Films with (111) faces and their mean nearest-neighbour distance and surface energy

Listed here are 9 films with (111) faces together with their mean nearest-neighbour distance and surface energy. The calculations used PBEsol as implemented in Quantum ESPRESSO.

```json
[
  {"crystal": "TaCo3(111)", "crystal structure": "Cu3Au type", "film": "6.2 Å", "mean nearest-neighbour distance (Å)": 2.49, "surface energy (J/m²)": 3.1},
  {"crystal": "Nb(111)", "crystal structure": "bcc", "film": "5.7 Å", "mean nearest-neighbour distance (Å)": 2.62, "surface energy (J/m²)": 2.6},
  {"crystal": "AlPt3(111)", "crystal structure": "Cu3Au type", "film": "4.5 Å", "mean nearest-neighbour distance (Å)": 2.63, "surface energy (J/m²)": 2.0},
  {"crystal": "Zr3Al(111)", "crystal structure": "Cu3Au type", "film": "7.5 Å", "mean nearest-neighbour distance (Å)": 2.98, "surface energy (J/m²)": 1.9},
  {"crystal": "IrSi2(111)", "crystal structure": "fluorite", "film": "16.4 Å", "mean nearest-neighbour distance (Å)": 2.43, "surface energy (J/m²)": 1.2},
  {"crystal": "Ag3Pt(111)", "crystal structure": "Cu3Au type", "film": "9.3 Å", "mean nearest-neighbour distance (Å)": 2.79, "surface energy (J/m²)": 1.2},
  {"crystal": "La3Mg(111)", "crystal structure": "Cu3Au type", "film": "5.8 Å", "mean nearest-neighbour distance (Å)": 3.33, "surface energy (J/m²)": 0.8},
  {"crystal": "Ag2O(111)", "crystal structure": "Pn-3m", "film": "10.9 Å", "mean nearest-neighbour distance (Å)": 2.04, "surface energy (J/m²)": 0.6},
  {"crystal": "SrF2(111)", "crystal structure": "fluorite", "film": "13.2 Å", "mean nearest-neighbour distance (Å)": 2.48, "surface energy (J/m²)": 0.4}
]
```

TaCo3(111) and SrF2(111) mark the two ends of the range in surface energy, with 3.1 J/m² and 0.4 J/m². Across these crystals, knowing the mean nearest-neighbour distance says little about the surface energy. Close in mean nearest-neighbour distance, at 2.49 Å and 2.48 Å, the crystals TaCo3(111) and SrF2(111) are far apart in surface energy, at 3.1 J/m² and 0.4 J/m².